Ionisation energy, electron affinity and minimum direct gap of films that contain antimony

Here we consider 8 films that contain antimony and report their ionisation energy, electron affinity and minimum direct gap, which were calculated at the PBE+D3(BJ) level with CP2K. Structural relaxation had been carried out beforehand with PBE, and these structures were used without change.

```
crystal	crystal structure	film	ionisation energy (eV)	electron affinity (eV)	minimum direct gap (eV)
GaInSb2(11-20)	R3m	6.8 Å	4.6	4.437	0.5
BaCdSbF(100)	P4/nmm	7.0 Å	3.2	2.728	0.5
Ga2SbAs(11-20)	R3m	6.4 Å	4.8	4.618	0.5
GaIn4Sb5(11-20)	R3m	4.6 Å	4.8	3.784	1.3
KSbS2(001)	C2/c	14.8 Å	4.8	3.409	1.4
Ga3SbAs2(11-20)	P3m1	4.2 Å	5.0	3.682	1.6
AlSb(11-20)	wurtzite	4.4 Å	5.3	3.759	1.6
NaSbO3(10-11)	R-3	9.0 Å	6.2	4.497	1.8
```

Crystals with a larger minimum direct gap tend to have a higher ionisation energy as well.